For 11 point defects in crystals that contain scandium, the maximum atomic spin moment and gap between filled and empty levels were calculated with r2SCAN+rVV10 using the unnamed plane-wave code, and the results are collected in the following table. The crystal structures used here had been relaxed beforehand with r2SCAN.

| crystal | crystal structure | defect | max. spin moment of an atom (μB) | gap between filled and empty levels (eV) |
|---|---|---|---|---|
| YScTa2O8 | P2 | Zr-doped, cell of 48 atoms | 0.061 | 0.000 |
| ScInSi2O7 | C2 | In interstitial, cell of 34 atoms | 0.075 | 0.646 |
| ScAl2N3 | P6_3mc | N vacancy (next to 1 Al and 3 Sc), cell of 47 atoms | 0.079 | 0.257 |
| ScAlN2 | Pna2_1 | N vacancy (site 2 of 2), cell of 31 atoms | 0.089 | 0.589 |
| Sc3GaO6 | R-3 | Cd-doped, cell of 40 atoms | 0.106 | 0.000 |
| Sc2AlInO6 | R3 | Cd-doped, cell of 40 atoms | 0.129 | 0.000 |
| CuScO2 | P6_3/mmc | far pair of P dopants, cell of 32 atoms | 0.235 | 0.000 |
| ScZn3GaO6 | R3m | Zn vacancy (site 3 of 3), cell of 32 atoms | 0.439 | 0.000 |
| Sc2S3 | Fddd | Ti-doped, cell of 40 atoms | 0.710 | 0.139 |
| LuScSi2O7 | C2 | Si vacancy, cell of 32 atoms | 0.871 | 0.982 |
| Sc2MnSe4 | spinel | Sc vacancy, cell of 27 atoms | 4.212 | 0.000 |

Within this set, the gap between filled and empty levels of a crystal gives little indication of its maximum atomic spin moment. The maximum atomic spin moment ranges from 0.061 μB for Zr-doped YScTa2O8 to 4.212 μB for the Sc vacancy in Sc2MnSe4.